## Table of ionisation energy and minimum direct gap for films with (10-10) faces that contain nitrogen

For 12 films with (10-10) faces that contain nitrogen, we calculated the ionisation energy and minimum direct gap with HSE06@PBE, using GPAW 26.7.0. The results are collected in the table. The crystal structures were relaxed beforehand with PBEsol, a different method from the one used for these calculations.

```
crystal	crystal structure	film	ionisation energy (eV)	minimum direct gap (eV)
BN(10-10)	wurtzite	6.6 Å	6.5	6.0
Al5GaN6(10-10)	–	9 Å, Al at the surface	6.8	4.1
AlN(10-10)	wurtzite	10.8 Å	6.6	4.0
AlGa5N6(10-10)	P31m	9.5 Å	6.8	3.4
GaN(10-10)	wurtzite	5.5 Å	6.6	3.2
AlGa4N5(10-10)	–	14 Å, Al at the surface	6.3	3.1
Ga5InN6(10-10)	P31m	14.6 Å	6.8	2.6
Ga4InN5(10-10)	–	14 Å, In at the surface	5.6	1.6
Al2InN3(10-10)	–	8 Å, In at the surface	5.6	1.6
Ca2HN(10-10)	P-3m1	15.0 Å	2.7	1.5
GaIn3N4(10-10)	–	12 Å, Ga at the surface	6.1	0.9
InN(10-10)	–	12 Å, In at the surface	5.8	0.7
```

As a tendency, a crystal with a higher ionisation energy also has a larger minimum direct gap. Ga5InN6(10-10) and BN(10-10) go against this tendency. The ionisation energy is 6.8 eV for Ga5InN6(10-10) and 6.5 eV for BN(10-10), so it is higher for Ga5InN6(10-10), but the minimum direct gap of Ga5InN6(10-10) is smaller: 2.6 eV compared with 6.0 eV.

GaIn3N4(10-10) is another exception. Its ionisation energy of 6.1 eV is higher than the value of 5.6 eV for Ga4InN5(10-10), yet its minimum direct gap, 0.9 eV, is smaller than that of Ga4InN5(10-10) (1.6 eV). Averaged over the 7 crystals that contain gallium, the ionisation energy comes to 6.4 eV. The other crystals average 5.4 eV. BN(10-10) and GaN(10-10) have nearly the same ionisation energy (6.5 eV and 6.6 eV), but their minimum direct gap differs clearly: 6.0 eV against 3.2 eV.